## Calculation of maximum gap near the Fermi level and outward shift of the neighbours for point defects in crystals that contain germanium

Calculations were carried out with GPAW 26.7.0 at the PBEsol level for 15 point defects in crystals that contain germanium. The maximum gap near the Fermi level and outward shift of the neighbours obtained are listed below.

\begin{tabular}{lrrrr}
\hline
crystal & crystal structure & defect & max. gap near the Fermi level (eV) & mean outward shift of neighbours (Å) \\
\hline
Ge3Sn3TeSe5 & P3m1 & Ge-on-Sn antisite (site 2 of 3), cell of 36 atoms & 0.221 & -0.10 \\
ZnTl2GeSe4 & I-42m & Zn vacancy, cell of 31 atoms & 0.228 & 0.23 \\
SiGe & Pm & Si-on-Ge antisite (site 3 of 4), cell of 32 atoms & 0.274 & -0.04 \\
SiGe3 & R3m & Ge-on-Si antisite, cell of 28 atoms & 0.306 & 0.04 \\
Si2Ge5 & C2/m & Ge-on-Si antisite (next to 4 Ge), cell of 28 atoms & 0.384 & 0.04 \\
GeTe & R3m & Ge vacancy, +1\% biaxial strain in the (0001) plane, cell of 31 atoms & 0.388 & 0.01 \\
Si9Ge & R3m & Ge-on-Si antisite (site 3 of 9), cell of 30 atoms & 0.423 & 0.04 \\
Ge2SeS & – & Se-on-Ge antisite (next to 2 S and 1 Se), sheet, cell of 32 atoms & 0.439 & 0.10 \\
K2GeAs2 & Ibam & As vacancy, cell of 29 atoms & 0.458 & -0.15 \\
Si3Ge5 & Cm & Ge-on-Si antisite (site 2 of 3), cell of 32 atoms & 0.466 & 0.04 \\
GeSb2Te2Se2 & – & Sb vacancy (next to 6 Te), sheet, cell of 27 atoms & 0.672 & -0.14 \\
Si3Ge3N8 & R-3m & N vacancy (next to 3 Ge and 1 Si), cell of 27 atoms & 1.084 & 0.00 \\
GeO2 & P4\_2/mnm & O vacancy, cell of 23 atoms & 1.279 & -0.05 \\
Si5GeC6 & P3m1 & C-on-Ge antisite, cell of 48 atoms & 1.330 & -0.27 \\
TiSi2GeO8 & Immm & Ti-on-Si antisite, cell of 36 atoms & 1.537 & 0.11 \\
\hline
\end{tabular}

The largest outward shift of the neighbours in the table is found for the Zn vacancy in ZnTl2GeSe4 (0.23 Å), and the smallest for the C-on-Ge antisite in Si5GeC6 (-0.27 Å). The maximum gap near the Fermi level and the outward shift of the neighbours appear to be unrelated within this set.